# Results table: Debye temperature and shear modulus of crystals that contain tungsten

Calculated with PBEsol in the unnamed code, the Debye temperature and shear modulus of 18 crystals that contain tungsten are collected in the table below.

```
crystal    structure  elastic Debye temperature (K)  shear modulus (GPa)
Al10WMo         P321                            599               102.38
ZrW             Cmmm                            252                49.09
TiRuWC        P6_3mc                            408                91.64
TiW2B6          R-3m                            683               185.43
Nb4WC2N3       P-6m2                            700               210.21
MgWSe4          P2/c                            200                18.24
Al2CoW        P4/mmm                            418                81.86
NiPt3W            Cm                            341               118.61
WPN             P3m1                            547               150.56
WMoSi2Ge2     P4/mmm                            576               170.23
WO3           P6/mmm                            572               117.31
Ti5Ru4W       P4/mmm                            458               107.08
Ru8W          I4/mmm                            512               183.12
TiWN             R3m                            409                88.72
CrWSi4          C2/m                            697               187.70
TaW2          I4/mmm                            345               128.77
TaWMo2          Cmm2                            382               120.97
TaW             Cmmm                            278                81.81
```

By and large, Debye temperature increases along with shear modulus across these crystals. Against the tendency, NiPt3W shows a higher shear modulus than Al2CoW (118.61 GPa vs. 81.86 GPa), while its Debye temperature is lower (341 K vs. 418 K). At the top of the shear modulus range sits Nb4WC2N3 with 210.21 GPa. At the bottom is MgWSe4 with 18.24 GPa.

Whether every crystal listed here can actually be made is not something these calculations establish. Some of them exist only on paper.